**Poisson's ratio, shear modulus, bulk modulus and volume per atom of crystals that contain titanium**

The Poisson's ratio, shear modulus, bulk modulus and volume per atom in this table came from CHGNet 0.3.0 calculations run in the chgnet package, one for each of the 7 crystals that contain titanium.

\begin{tabular}{lrrrrr}
\hline
crystal & structure & Poisson's ratio & shear modulus (GPa) & bulk modulus (GPa) & volume per atom (Å³) \\
\hline
Ba2TiO4 & I4/mmm & 0.288 & 43 & 88 & 15.86 \\
Hf2TiTaO8 & P2 & 0.417 & 26 & 148 & 13.47 \\
LiTiWO5 & Amm2 & 0.348 & 27 & 81 & 12.11 \\
HfTi2NbO8 & C2/m & 0.341 & 63 & 176 & 11.63 \\
HfTi2VO8 & Pmmm & 0.350 & 74 & 221 & 11.10 \\
TiO2 & rutile & 0.300 & 91 & 197 & 10.69 \\
TiTaO4 & R-3m & 0.358 & 80 & 255 & 10.02 \\
\hline
\end{tabular}

As a tendency rather than a strict rule, the crystals with the higher shear moduli had the smaller volumes per atom. Ba2TiO4 and Hf2TiTaO8 were among the cases that broke the trend. With 43 GPa, Ba2TiO4 had a shear modulus that was higher than the 26 GPa of Hf2TiTaO8, and still its volume per atom of 15.86 Å³ was larger than the 13.47 Å³ of Hf2TiTaO8. The largest volume per atom in the table belonged to Ba2TiO4 (15.86 Å³), and the smallest volume per atom belonged to TiTaO4 (10.02 Å³).